The table lists minimum direct gap and ionisation energy for 6 films that contain zinc, calculated with HSE06@PBE in GPAW. Structures were relaxed beforehand with r2SCAN.

| crystal | crystal structure | film | minimum direct gap (eV) | ionisation energy (eV) |
|---|---|---|---|---|
| ZnWO4(001) | P2/c | 12.3 Å | 4.8 | 8.960 |
| ZnTe(110) | zinc blende | 4.3 Å | 3.2 | 5.909 |
| ZnHgSeS(11-20) | P3m1 | 4.1 Å | 3.0 | 6.656 |
| MgZn2Te3(100) | Imm2 | 6.5 Å | 2.8 | 5.857 |
| Zn2TeSe(11-20) | P3m1 | 8.4 Å | 2.7 | 6.038 |
| ZnO(10-10) | wurtzite | 11.4 Å | 2.6 | 7.236 |

In this set, ionisation energy does not follow minimum direct gap in any clear way. Ionisation energy is highest for ZnWO4(001) (8.960 eV) and lowest for MgZn2Te3(100) (5.857 eV).